The table below lists the refractive index and maximum zone-centre phonon frequency without LO shift of 12 crystals of space group C2/m. All values were calculated with r2SCAN in the unnamed code.

| crystal | long-wavelength refractive index | max. phonon at Γ, no LO shift (cm⁻¹) |
|---|---|---|
| Y2C3N6 | 2.05 | 2104.99 |
| SrC2 | 1.83 | 1920.12 |
| Li2CO3 | 1.59 | 1483.05 |
| Na2CO3 | 1.51 | 1457.55 |
| In2Ge2O7 | 1.89 | 1020.37 |
| NbAlO4 | 1.97 | 935.07 |
| MoPb2O5 | 2.09 | 912.23 |
| Si3SnO8 | 1.87 | 900.93 |
| MgNb2O6 | 2.03 | 870.70 |
| Sc4AlGaN6 | 2.87 | 678.84 |
| Sc4In3N7 | 2.90 | 590.38 |
| MgZn4O5 | 2.08 | 530.20 |

The maximum zone-centre phonon frequency without LO shift mostly runs against the refractive index. Crystals whose refractive index is higher generally show a lower maximum zone-centre phonon frequency without LO shift. Y2C3N6 runs against this trend. Its refractive index is higher than that of Si3SnO8 (2.05 against 1.87), yet its maximum zone-centre phonon frequency without LO shift is higher (2104.99 cm⁻¹ against 900.93 cm⁻¹). The refractive index barely separates Y2C3N6 from MoPb2O5, 2.05 against 2.09, while the maximum zone-centre phonon frequency without LO shift does: 2104.99 cm⁻¹ for Y2C3N6 and 912.23 cm⁻¹ for MoPb2O5. The maximum zone-centre phonon frequency without LO shift spans a range from 530.20 cm⁻¹ for MgZn4O5 up to 2104.99 cm⁻¹ for Y2C3N6, which mark the lowest and highest values in the set. A mean maximum zone-centre phonon frequency without LO shift of 1741.43 cm⁻¹ is found for the 4 crystals that contain carbon, against 804.84 cm⁻¹ for the remaining ones.